### Calculated elastic constant C33, transverse speed of sound and bulk modulus of crystals that contain silicon

We look at 17 crystals that contain silicon in this table. The columns hold the elastic constant C33, transverse speed of sound and bulk modulus. Every value was calculated with MACE using MACE-MPA-0.

```
crystal,structure,C33 (GPa),transverse speed of sound (km/s),bulk modulus (GPa)
NbWSiC,P4/mmm,362,2.9,181.29
Si9Ge,I-4,125,4.3,84.35
Si5SnC6,R3,435,5.8,191.06
HfSiO4,I4_1/amd,493,3.9,218.63
HfV2Si3C6,P31m,255,3.9,189.63
TiSiO4,I-4m2,298,4.8,207.11
Si2Ge2SnC,P3m1,143,2.7,82.33
Co2Ni2RuSi10,R3m,263,3.0,171.12
TiSiO4,P-42_1m,577,6.0,249.19
CdSiTeC,P3m1,113,1.5,50.78
ZrHfSiB,P4/mmm,389,3.1,142.49
Ni2PdSi6,I4/mmm,211,2.4,148.23
Co3Ni2Si10,I4/mmm,242,3.7,190.55
Co2NiRuSi8,P4/mmm,206,3.0,176.86
ErCo4Si,P-6m2,263,2.7,158.51
GdRu3Si2,P6/mmm,237,2.7,173.88
Ti2Si3C5,R3m,314,4.8,185.76
```

In this set, TiSiO4 (P-42_1m) has the highest elastic constant C33: 577 GPa. CdSiTeC lies at the other end, with 113 GPa. A rough rule holds in this set. A higher bulk modulus tends to come with a higher elastic constant C33. Treat it as a tendency only.

Here is a case that breaks the rule. Co3Ni2Si10 has a bulk modulus of 190.55 GPa, ZrHfSiB one of 142.49 GPa. So the bulk modulus is higher for Co3Ni2Si10. Its elastic constant C33 is 242 GPa, though, and that is lower than 389 GPa for ZrHfSiB. Si5SnC6 and Co3Ni2Si10 have nearly equal bulk modulus, 191.06 GPa and 190.55 GPa. Yet for Si5SnC6 the elastic constant C33 is 435 GPa, and for Co3Ni2Si10 it is 242 GPa.